The table below gives the band gaps of 16 crystals of two elements, calculated with HSE06 in the unnamed code. The mean atomic mass in the table is not a calculated result. It follows directly from the chemical formula.

```
crystal     structure  band gap (eV)  mean atomic mass (u)
Be2C     antifluorite            1.9                  10.0
LiF         CsCl type           10.1                  13.0
MgO         NiAs type            6.2                  20.2
NaF       zinc blende            7.6                  21.0
TiAl3          I4/mmm            0.0                  32.2
Ga2O3           P-3m1            4.2                  37.5
ZnCu        CsCl type            0.0                  64.5
K2Te     antifluorite            3.0                  68.6
CrBr2            C2/m            3.1                  70.6
CdS             Fm-3m            1.2                  72.2
NaI       zinc blende            4.8                  74.9
SnS         rock salt            0.5                  75.4
RbBr            Pm-3m            5.2                  82.7
RbBr        CsCl type            5.2                  82.7
BaS         CsCl type            2.4                  84.7
BaTe        CsCl type            1.5                 132.5
```

It helps to group the crystals. Those that contain sulfur, 3 in all, have a mean band gap of 1.4 eV, while the others come to 4.1 eV. For this set of crystals, band gap and mean atomic mass appear to be unrelated.